We calculated layer spacing, energy above the bulk, density of states near the Fermi level and mean nearest-neighbour distance for 8 sheets that contain zirconium with PBE+D3(BJ), using the unnamed plane-wave code, and put the results in the table below.

```
crystal,form,layer spacing (Å),energy above the bulk (J/m²),DOS within 0.2 eV of the Fermi level (states/eV per atom),mean nearest-neighbour distance (Å)
BaZrTe6,2 layers,13.0106,0.555,0.37,3.09
ZrTiTe2N,2 layers,9.8279,0.595,0.41,2.48
YZrCl2,2 layers,9.1071,0.289,0.92,2.69
ZrTe2,4 layers,6.5755,0.616,0.33,2.89
ZrTi2SnTe8,2 layers,6.4800,0.539,0.42,2.79
ZrTeSe,5 layers,6.3522,0.516,0.25,2.75
ZrHfTaSe6,2 layers,6.0895,0.527,0.32,2.63
ZrSnSe4,3 layers,6.0663,0.418,0.24,2.69
```

The largest layer spacing in the table belongs to BaZrTe6, at 13.0106 Å, and the smallest to ZrSnSe4, at 6.0663 Å. Roughly speaking, crystals with a higher density of states near the Fermi level tend to have a larger layer spacing too. YZrCl2 and BaZrTe6 don't follow the trend. The density of states near the Fermi level of YZrCl2 is 0.92 states/eV per atom, that of BaZrTe6 0.37 states/eV per atom, yet YZrCl2 has the smaller layer spacing: 9.1071 Å against 13.0106 Å. The 3 crystals that contain selenium have a mean layer spacing of 6.1693 Å, the rest 9.0002 Å.